## Crystals of four elements compared by maximum atomic spin moment and volume per atom

Using VASP and PBE+U, I worked out the maximum atomic spin moment and volume per atom of 9 crystals of four elements. The results are gathered in the table.

| crystal | structure | max. spin moment of an atom (μB) | volume per atom (Å³) |
|---|---|---|---|
| Eu2Ga10AgSi2 | P4/nbm | 6.73 | 20.49 |
| NbMnGaO5 | C2/c | 4.63 | 12.82 |
| NaMgMnF6 | C2/c | 3.82 | 12.21 |
| BaCoAgF6 | Cc | 3.25 | 17.49 |
| CsTa2CrO7 | Pmc2_1 | 3.02 | 14.63 |
| Ca3CrO4F | I4/mcm | 2.80 | 13.05 |
| VBiO2F2 | C2/c | 1.90 | 14.63 |
| CsNa2Ni2F7 | I4/mmm | 1.82 | 14.21 |
| Mg2CrBiO6 | Cmcm | 1.02 | 13.73 |

Eu2Ga10AgSi2 has the largest maximum atomic spin moment here (6.73 μB), while Mg2CrBiO6 sits at the other end with 1.02 μB. Knowing the maximum atomic spin moment of a crystal in this table does not help much in guessing its volume per atom.